**Computed values of band gap and mean nearest-neighbour distance for crystals that contain magnesium**

For 17 crystals that contain magnesium, the table gives the band gap and mean nearest-neighbour distance as calculated with r2SCAN in GPAW. Not all of the crystals considered here are known to be obtainable, since calculations of this kind cannot decide the question, and some exist only on paper.

| crystal | band gap (eV) | mean nearest-neighbour distance (Å) |
|---|---|---|
| MgInPd2 (Heusler) | 0.000 | 2.786 |
| Mg3Cd (P6_3/mmc) | 0.000 | 3.092 |
| MgAl (P4/mmm) | 0.000 | 2.975 |
| MgPd (CsCl type) | 0.000 | 2.736 |
| Mg3Cu3As4 (P-43m) | 0.000 | 2.502 |
| MgAg2Pb (P6_3/mmc) | 0.000 | 2.833 |
| MgCu2GeTe4 (I-4) | 0.179 | 2.604 |
| MgCdHgS3 (P3m1) | 1.202 | 2.503 |
| Mg2ZnN2 (P-3m1) | 1.307 | 2.119 |
| Mg2TeS (P4/mmm) | 1.564 | 2.797 |
| Mg2SiGeP4 (I-4) | 1.735 | 2.337 |
| Mg2Mn3O8 (C2/m) | 1.871 | 1.908 |
| MgAl2C2 (P-3m1) | 2.132 | 2.103 |
| MgCdSeS (Pmm2) | 2.162 | 2.514 |
| MgZn5Se3S3 (P3m1) | 2.207 | 2.369 |
| MgZnO2 (P4/nmm) | 2.710 | 2.106 |
| K2MgF4 (I4/mmm) | 7.510 | 2.169 |

The largest mean nearest-neighbour distance in the table belongs to Mg3Cd, the smallest mean nearest-neighbour distance to Mg2Mn3O8. On the whole, a larger band gap goes with a smaller mean nearest-neighbour distance. Mg2TeS and Mg3Cu3As4 go against this tendency: Mg2TeS has the larger band gap of the two (1.564 eV against 0.000 eV), yet its mean nearest-neighbour distance, 2.797 Å, is larger than that of Mg3Cu3As4, 2.502 Å. Likewise, MgCdSeS has the larger band gap when compared with Mg2ZnN2 (2.162 eV against 1.307 eV), but the mean nearest-neighbour distance of MgCdSeS, 2.514 Å, is larger than that of Mg2ZnN2, 2.119 Å.